## Films with (110) faces that contain antimony: calculated electron affinity, band gap, ionisation energy and mean nearest-neighbour distance

Using the unnamed code at the LDA level, we calculated the electron affinity, band gap, ionisation energy and mean nearest-neighbour distance of 7 films with (110) faces that contain antimony. The results are tabulated below.

\begin{tabular}{lrrrrrr}
\hline
crystal & crystal structure & film & electron affinity (eV) & band gap (eV) & ionisation energy (eV) & mean nearest-neighbour distance (Å) \\
\hline
Ga2SbAs(110) & – & 9 Å, As at the surface & 4.34 & 0.56 & 4.9 & 2.4952 \\
InSb(110) & zinc blende & 13.7 Å & 4.18 & 0.50 & 4.7 & 2.7827 \\
GaSb(110) & – & 9 Å, Sb at the surface & 4.24 & 0.46 & 4.7 & 2.6082 \\
In3Sb2As(110) & – & 14 Å, As at the surface & 4.39 & 0.39 & 4.8 & 2.7103 \\
K3Sb(110) & Fm-3m & 14.5 Å & 2.62 & 0.38 & 3.0 & 3.4310 \\
Ga2SbP(110) & – & 9 Å, P at the surface & 4.71 & 0.34 & 5.0 & 2.4278 \\
In3Sb2P(110) & – & 14 Å, P at the surface & 4.59 & 0.28 & 4.9 & 2.6695 \\
\hline
\end{tabular}

The electron affinity ranges from 2.62 eV for K3Sb(110) to 4.71 eV for Ga2SbP(110). The ionisation energy and the electron affinity broadly move together: crystals with a higher ionisation energy mostly show a larger electron affinity. The tendency does not hold for Ga2SbAs(110) and In3Sb2As(110). The ionisation energy is 4.9 eV for Ga2SbAs(110) and 4.8 eV for In3Sb2As(110), while the electron affinity is 4.34 eV and 4.39 eV respectively, so the electron affinity of Ga2SbAs(110) is smaller.